Calculation results for crystals of three elements, band gaps

This table holds calculated band gaps for 18 crystals of three elements. The method was B3LYP, run in VASP 6.6.1. The geometries were not relaxed in these runs. They had been relaxed with PBEsol before. The mean atomic mass comes from the formula alone. No calculation is needed for it.

```
crystal   structure  mean atomic mass (u)  band gap (eV)
MgHg2Te3       P3m1                   135           0.91
Na2PdI6       Fm-3m                   102           0.00
CaMg2Bi2      P-3m1                   101           1.72
In4AsP3        Amm2                    78           1.52
PbZrO3         P4mm                    69           3.67
Ca3BiN        Pm-3m                    69           1.59
Ga2AsP         Ima2                    61           2.30
PbTiO3         P4mm                    61           3.24
Zn3CdS4       P-43m                    55           3.42
ZrCdO3          R3c                    50           4.65
SrClF        P4/nmm                    47           7.71
ZnSnO3          R-3                    46           3.56
GeSnO4         Cmmm                    43           3.07
Ge5SnN8          Pm                    42           3.43
ZrGe3O8        Cmmm                    36           4.01
ZrSiC2         P3m1                    36           1.98
ZrSiO4     I4_1/amd                    31           6.88
CaCrO4     I4_1/amd                    26           3.89
```

- The band gap is largest for SrClF and smallest for Na2PdI6. The values are 7.71 eV and 0.00 eV.
- Where the band gap is larger, the mean atomic mass is mostly lower.
- PbZrO3 is an exception. Its band gap is larger than that of ZrSiC2, 3.67 eV against 1.98 eV. Yet its mean atomic mass is higher, 69 u against 36 u.